For 13 crystals that contain cadmium, the table gives the band gaps. The calculations used r2SCAN0 as implemented in VASP 6.6.1. We took the structures from earlier relaxations with PBE. The mean atomic mass needs no calculation. It follows from the formula.

```
crystal                     band gap (eV)  mean atomic mass (u)
Cd2SnF6 (Cmmm)                      4.442                  50.8
Cd2SnF6 (I4/mmm)                    3.878                  50.8
Cd2SnF6 (Cmcm)                      4.556                  50.8
KCdCl3 (cubic perovskite)           4.391                  51.6
ZnCdO2 (Cm)                         2.423                  52.4
RbCdCl3 (cubic perovskite)          4.353                  60.8
CdO (rock salt)                     1.823                  64.2
CsCdCl3 (cubic perovskite)          4.286                  70.3
TlCdCl3 (cubic perovskite)          4.416                  84.6
Zn3CdTe4 (R3m)                      2.577                 102.4
ZnCdTe2 (P3m1)                      2.489                 108.2
Cd5Te3Se2 (Cm)                      2.134                 110.3
CdHg3Te2Se2 (Cmm2)                  0.585                 140.9
```

The mean atomic mass tends to be lower in crystals whose band gap is larger. The tendency does not hold for TlCdCl3 and Cd2SnF6 (I4/mmm). Although the band gap of TlCdCl3 is larger (4.416 eV against 3.878 eV), its mean atomic mass is higher (84.6 u against 50.8 u). In the series KCdCl3 4.391 eV, RbCdCl3 4.353 eV, CsCdCl3 4.286 eV, the band gap decreases at every step.